Maximum gap near the Fermi level and distance to the site's neighbours across point defects in crystals that contain sulfur

This screening covered 10 point defects in crystals that contain sulfur. Their maximum gap near the Fermi level and distance to the site's neighbours were computed with PBE in the unnamed code and are collected in the table.

```
crystal,crystal structure,defect,max. gap near the Fermi level (eV),mean distance to neighbours (Å)
Pb3TeS2,P-3m1,"As-doped, cell of 24 atoms",0.3,3.05
AlCuSeS,Cm,"Sb-doped, −2.25% biaxial strain in the (11-20) plane, cell of 36 atoms",0.4,2.58
Bi2Sb2Te2SeS3,–,"12.5% Si, sheet",0.5,2.18
Pt4Se7S,–,"Fe-doped, sheet, cell of 24 atoms",0.5,2.43
TiSeS,–,"Bi-doped, sheet, cell of 36 atoms",0.6,3.10
GaIn3Se3S,–,"16.7% Pb, sheet",0.6,2.87
Al2HgS4,P-42m,12.5% Cl,0.7,2.70
Sn3Se2S4,–,"Al-doped, sheet, cell of 36 atoms",1.1,2.52
MgS,rock salt,12.5% As,1.6,2.67
Mg4Te3S,P3m1,"Cl-doped, cell of 32 atoms",1.8,2.88
```

Set against the maximum gap near the Fermi level, the distance to the site's neighbours of these crystals shows no evident trend. Bi-doped TiSeS has the largest distance to the site's neighbours in the set, at 3.10 Å, while the smallest distance to the site's neighbours belongs to Bi2Sb2Te2SeS3 with 12.5% Si, at 2.18 Å.